**Outward shift of the neighbours, maximum shift of a host atom and density of states near the Fermi level calculated for zinc vacancies**

Unnamed-code calculations at the r2SCAN level were carried out for 9 zinc vacancies, and the resulting outward shift of the neighbours, maximum shift of a host atom and density of states near the Fermi level are tabulated below.

```
crystal      crystal structure                                                                               defect  mean outward shift of neighbours (Å)  max. shift of a host atom (Å)  DOS within 0.4 eV of the Fermi level (states/eV per atom)
Zn3Al2Pt3                   Pm                           Zn vacancy (next to 3 Al, 6 Pt and 4 Zn), cell of 31 atoms                                -0.042                            0.1                                                       0.29
ZnCuAgPt                  Pmm2                                                         Zn vacancy, cell of 31 atoms                                -0.029                            0.1                                                       0.32
MgZn2As2P4               P-42m                                                         Zn vacancy, cell of 35 atoms                                 0.399                            1.7                                                       0.39
La2MgZn3Al4              P-4m2                                           Zn vacancy (4-fold site), cell of 29 atoms                                 0.026                            0.0                                                       0.39
ZnAl3C3                    R3m                                                         Zn vacancy, cell of 27 atoms                                 0.108                            0.5                                                       0.44
LiZn2Ru                Heusler                                                         Zn vacancy, cell of 31 atoms                                -0.087                            0.2                                                       0.53
ThZn4                   I4/mmm  Zn vacancy (5-fold site), −1.5% biaxial strain in the (001) plane, cell of 24 atoms                                -0.151                            0.2                                                       0.59
ZnCuS2                   P-4m2                                                         Zn vacancy, cell of 31 atoms                                -0.057                            0.1                                                       0.64
Th3LaZn2                  Fmm2                                                         Zn vacancy, cell of 23 atoms                                 0.120                            0.1                                                       1.12
```

The highest density of states near the Fermi level in the table is found for the Zn vacancy in Th3LaZn2 (1.12 states/eV per atom), the lowest for the Zn vacancy in Zn3Al2Pt3 (0.29 states/eV per atom). The values in the table give no indication of a clear link between the outward shift of the neighbours and the density of states near the Fermi level. For the 3 crystals that contain aluminium, the density of states near the Fermi level averages 0.37 states/eV per atom, whereas the remaining crystals average 0.60 states/eV per atom.